Table of minimum direct gap, ionisation energy and electron affinity for films with (001) faces

This table holds calculated values for 15 films with (001) faces. It gives their minimum direct gap, ionisation energy and electron affinity. PBE+D3(BJ) in CP2K was used. The geometries used here were relaxed with another method, PBEsol.

| crystal | crystal structure | film | minimum direct gap (eV) | ionisation energy (eV) | electron affinity (eV) |
|---|---|---|---|---|---|
| Sn(001) | diamond | 16.4 Å, H-capped | 0.256 | 4.440 | 4.18 |
| Cd2P3I(001) | C2/c | 3.7 Å | 1.459 | 4.882 | 3.58 |
| KSbO2(001) | C2/c | 11.5 Å | 1.847 | 4.401 | 2.55 |
| Ge3Sn(001) | C2/m | 7.2 Å, H-capped | 1.104 | 4.879 | 3.81 |
| SiGeO4(001) | P2_1/c | 4.7 Å | 4.255 | 8.267 | 4.01 |
| Al2O3(001) | C2/m | 5.5 Å | 3.109 | 6.791 | 3.68 |
| Sr4H7Br(001) | – | 14 Å, Br at the surface | 3.518 | 5.905 | 2.64 |
| SrH2(001) | – | 14 Å, H at the surface | 3.167 | 4.203 | 1.18 |
| GeSnO4(001) | P-42_1m | 6.1 Å | 1.406 | 7.805 | 6.43 |
| LuGaO3(001) | C2/m | 17.9 Å | 1.700 | 6.401 | 4.70 |
| Ge2SnO6(001) | C2/c | 5.3 Å | 1.358 | 6.973 | 5.72 |
| Mg3Zn2O5(001) | Immm | 7.5 Å | 0.954 | 4.056 | 3.10 |
| Sr4H7Cl(001) | – | 14 Å, Cl at the surface | 3.559 | 5.724 | 2.47 |
| Sr4H7F(001) | – | 14 Å, F at the surface | 3.136 | 4.127 | 0.99 |
| LiAgF4(001) | P2_1/c | 8.1 Å | 1.218 | 9.078 | 7.86 |

The largest value of the electron affinity is 7.86 eV, for LiAgF4(001). The smallest is 0.99 eV, for Sr4H7F(001). The electron affinity and the ionisation energy tend to rise together. A larger electron affinity mostly goes with a higher ionisation energy. One exception is Sn(001). It has a larger electron affinity than Sr4H7Br(001) (4.18 eV against 2.64 eV), but a lower ionisation energy (4.440 eV against 5.905 eV). Among the crystals, 4 contain strontium. On average, their electron affinity is 1.82 eV. The remaining crystals average 4.51 eV.